# Calculated band gaps of crystals of three elements

The table lists the band gaps of 14 crystals of three elements, calculated with G0W0@PBEsol in VASP. Relaxed structures from PBE served as input for the calculations reported here. The mean atomic mass listed in the table follows from the formula of each crystal rather than from the computed results.

```
crystal           band gap (eV)  mean atomic mass (u)
Na3Li3P2 (P3m1)             1.7                  19.0
YAl3O6 (R3)                 7.1                  26.6
Si5SnC6 (R3)                3.2                  27.6
NaCoO2 (R-3m)               1.5                  28.5
Al4AsP3 (P-4m2)             2.1                  34.5
Si5PbC6 (P3m1)              0.9                  35.0
HfTi3O8 (P-4m2)             3.7                  37.5
K2LiAs (Cmcm)               1.1                  40.0
AlIn2N3 (P-3m1)             1.6                  49.8
CsNbO3 (R3m)                5.0                  54.8
Ga2InP3 (Imm2)              1.7                  57.9
Na3NbSe4 (I-43m)            2.4                  59.7
SrPbF4 (R-3m)               7.0                  61.8
Na3TaSe4 (I-43m)            2.8                  70.7
```

Of all entries, YAl3O6 has the largest band gap, at 7.1 eV, and Si5PbC6 the smallest, at 0.9 eV. In this table, the mean atomic mass does not follow the band gap in any clear way.